## Calculated densities of states near the Fermi level for crystals of three elements

Here we compare 11 crystals of three elements. We calculate their densities of states near the Fermi level with vdW-DF2, using SIESTA. The calculations start from crystal structures that PBE has already relaxed. The mean atomic mass does not come from the calculations. It follows from the formula.

| crystal | structure | DOS within 0.2 eV of the Fermi level (states/eV per atom) | mean atomic mass (u) |
|---|---|---|---|
| NbAl4Mo | F222 | 0.83 | 49 |
| Pt6PbSb | P4/mmm | 0.55 | 187 |
| GaMo6Sb | Pm-3 | 0.52 | 96 |
| MnAlGe | P4/nmm | 0.51 | 52 |
| AlPtW6 | Pm-3 | 0.45 | 166 |
| Zr2HfN3 | P-3m1 | 0.32 | 67 |
| VMoN2 | P6_3/mmc | 0.30 | 44 |
| VWN2 | P6_3/mmc | 0.28 | 66 |
| PdPtSi | P3m1 | 0.27 | 110 |
| WSiGe | Cmmm | 0.21 | 95 |
| TaReSi4 | C2/m | 0.20 | 80 |

We find the highest density of states near the Fermi level for NbAl4Mo, at 0.83 states/eV per atom, and the lowest density of states near the Fermi level for TaReSi4, at 0.20 states/eV per atom. Knowing the density of states near the Fermi level of a crystal in this table tells us little about its mean atomic mass. The 3 crystals that contain aluminium have a mean density of states near the Fermi level of 0.60 states/eV per atom, while the others average 0.33 states/eV per atom.